Crystals of space group Pm: shear modulus, longitudinal speed of sound and mean nearest-neighbour distance

This table covers 12 crystals of space group Pm. Listed are shear modulus, longitudinal speed of sound and mean nearest-neighbour distance, calculated at the PET-OMat-S level with UPET 0.3.1.

| crystal | shear modulus (GPa) | longitudinal speed of sound (km/s) | mean nearest-neighbour distance (Å) |
|---|---|---|---|
| Hf2VNiSi4 | 53.25 | 5.1 | 2.44 |
| Al2CoCu7 | 44.98 | 5.0 | 2.51 |
| MnNiB2P2 | 85.61 | 7.2 | 2.01 |
| Al4NiPtIr2 | 76.04 | 5.0 | 2.52 |
| PdIr3Ge4 | 67.10 | 4.5 | 2.50 |
| AlGa3BiAs3 | 31.70 | 4.2 | 2.53 |
| Al5Ga3In2Sb10 | 24.89 | 4.0 | 2.71 |
| Si2Ge5C5 | 99.55 | 7.4 | 1.90 |
| TaNb3P2N2 | 100.03 | 6.4 | 2.23 |
| Cd3Pt3SnSb | 18.84 | 2.9 | 2.73 |
| CuAg3P4Se4 | 16.21 | 3.8 | 2.31 |
| Al6Ni4CuPt | 59.73 | 5.7 | 2.51 |

Crystals with a higher longitudinal speed of sound mostly have a higher shear modulus as well. Compare Hf2VNiSi4 and PdIr3Ge4: Hf2VNiSi4 has the higher longitudinal speed of sound (5.1 km/s, 4.5 km/s), yet its shear modulus of 53.25 GPa is lower than that of PdIr3Ge4, 67.10 GPa. Shear modulus is highest for TaNb3P2N2 (100.03 GPa) and lowest for CuAg3P4Se4 (16.21 GPa).